### A comparison of maximum shift of a host atom, outward shift of the neighbours and defect formation energy across carbon vacancies in crystals that contain carbon

This table summarizes calculated values of maximum shift of a host atom, outward shift of the neighbours and defect formation energy for 9 carbon vacancies in crystals that contain carbon. Each value comes from MACE-MPA-0+D3(BJ), as implemented in MACE 0.3.16.

```
crystal   crystal structure                                      defect  max. shift of a host atom (Å)  mean outward shift of neighbours (Å)  defect formation energy (eV)
HfSiC2                 P3m1   C vacancy (site 3 of 6), cell of 35 atoms                           0.52                                 0.163                        -0.532
ZnCO3                  R-3c                 C vacancy, cell of 39 atoms                           0.09                                -0.035                         9.089
SiSnC2                 P3m1  C vacancy (next to 1 Si), cell of 31 atoms                           0.16                                -0.005                         0.192
Si4SnC5                P3m1   C vacancy (site 4 of 5), cell of 29 atoms                           0.21                                -0.077                         3.279
ZrSiC2                 P3m1  C vacancy (next to 4 Zr), cell of 31 atoms                           0.55                                 0.117                        -0.006
Si5SnC6                P3m1   C vacancy (site 1 of 6), cell of 47 atoms                           0.14                                -0.017                         2.363
Al2TeC                  R3m                 C vacancy, cell of 27 atoms                           0.59                                 0.097                         0.618
SiC                  P6_3mc   C vacancy (site 2 of 2), cell of 31 atoms                           0.09                                -0.063                         2.596
ZnCdC2O6                R-3                 C vacancy, cell of 39 atoms                           0.21                                -0.186                         9.075
```

Of all entries, the C vacancy in HfSiC2 shows the largest outward shift of the neighbours and the C vacancy in ZnCdC2O6 the smallest. Crystals with a larger outward shift of the neighbours tend to have a lower defect formation energy. Among the departures from this tendency is the C vacancy in ZnCO3. Its outward shift of the neighbours of -0.035 Å exceeds the -0.077 Å of the C vacancy in Si4SnC5, whereas its defect formation energy (9.089 eV) is higher than the 3.279 eV found for the C vacancy in Si4SnC5.

Throughout, the defects are neutral, and the energies assume that atoms are exchanged with the pure elements.